## Computed work function and density of states near the Fermi level of selected films that contain silicon

For 10 films that contain silicon, the work function and density of states near the Fermi level were calculated with vdW-DF-cx using SIESTA, and the results are collected in the table below. The crystal structures had been relaxed with PBEsol before these calculations were carried out.

```
crystal            crystal structure                     film  work function (eV)  DOS within 0.2 eV of the Fermi level (states/eV per atom)
PdPtSi2(010)                  P2_1/m                    5.3 Å                4.70                                                       0.39
TiNiSi4(11-20)                  R-3m                    5.5 Å                4.55                                                       0.58
Al6Rh5Ru5Si4(110)                  –  10 Å, Si at the surface                4.93                                                       0.45
CoRuSi2(110)                  P4/mmm                    8.1 Å                4.74                                                       0.39
BaSi(100)                          –   7 Å, Ba at the surface                2.00                                                       0.76
Si2Ge2SnC(010)                  Imm2                    3.8 Å                4.51                                                       0.40
Ta6SiAs2P3(11-20)                  –  10 Å, Si at the surface                4.19                                                       0.51
HfTiSi2(010)                  Pmc2_1                   15.3 Å                3.72                                                       0.59
TiTaSi2(010)                   P-6m2                    5.8 Å                3.12                                                       0.76
VReSi2Ge2(100)                     –   8 Å, Ge at the surface                4.42                                                       0.74
```

Crystals with a larger work function tend to have a lower density of states near the Fermi level, although the trend is not perfect. Compare Al6Rh5Ru5Si4(110) with PdPtSi2(010): Al6Rh5Ru5Si4(110) has the larger work function (4.93 eV against 4.70 eV) but the higher density of states near the Fermi level (0.45 states/eV per atom against 0.39 states/eV per atom). Compare TiNiSi4(11-20) and Si2Ge2SnC(010). Their work functions are close, 4.55 eV and 4.51 eV, yet their densities of states near the Fermi level are not: 0.58 states/eV per atom for TiNiSi4(11-20) against 0.40 states/eV per atom for Si2Ge2SnC(010).